The table below lists maximum zone-centre phonon frequency without LO shift, minimum optical phonon frequency and density for 14 crystals of two elements. All values are calculated, using r2SCAN in the unnamed plane-wave code.

| crystal | structure | max. phonon at Γ, no LO shift (cm⁻¹) | min. optical phonon at Γ (cm⁻¹) | density (g/cm³) |
|---|---|---|---|---|
| Cu2Se | Pn-3m | 334 | -30.70 | 4.93 |
| AgP2 | P2_1/c | 473 | 53.08 | 4.96 |
| SiS2 | P3_221 | 544 | 64.28 | 2.35 |
| AuP2 | P2_1/c | 451 | 41.55 | 7.48 |
| ZrO2 | P4_2/nmc | 647 | 102.07 | 6.04 |
| BaAu5 | P6/mmm | 139 | 26.87 | 13.35 |
| Cu2O | Pn-3m | 646 | 72.04 | 6.21 |
| CdS | R3m | 295 | 29.58 | 4.72 |
| SiGe | P6_3mc | 415 | 67.58 | 3.93 |
| HgS | R3m | 279 | 19.00 | 7.41 |
| CaF2 | Pnnm | 435 | 41.18 | 2.73 |
| InP | P4_2/mnm | 348 | 20.35 | 4.46 |
| Cu2S | Pn-3m | 434 | -26.91 | 4.47 |
| BaGe5 | P6/mmm | 221 | 39.34 | 6.04 |

Of all these crystals, ZrO2 has the highest minimum optical phonon frequency and Cu2Se the lowest. The values are 102.07 cm⁻¹ and -30.70 cm⁻¹. Crystals with a higher maximum zone-centre phonon frequency without LO shift mostly have a higher minimum optical phonon frequency as well. It's a tendency, not a rule. Cu2S and BaGe5 go against this. Cu2S has the higher maximum zone-centre phonon frequency without LO shift of the two (434 cm⁻¹ against 221 cm⁻¹), but its minimum optical phonon frequency is lower: -26.91 cm⁻¹ against 39.34 cm⁻¹. Cu2Se does not follow the tendency either, compared with BaAu5. Its maximum zone-centre phonon frequency without LO shift is higher, at 334 cm⁻¹ against 139 cm⁻¹. Its minimum optical phonon frequency is lower, though, at -30.70 cm⁻¹ against 26.87 cm⁻¹. I split the table. The 3 crystals that contain copper average 4.81 cm⁻¹ in minimum optical phonon frequency. The remaining ones average 45.90 cm⁻¹. In the phonon table, a negative frequency stands for an imaginary one. It means the structure is not stable in this form.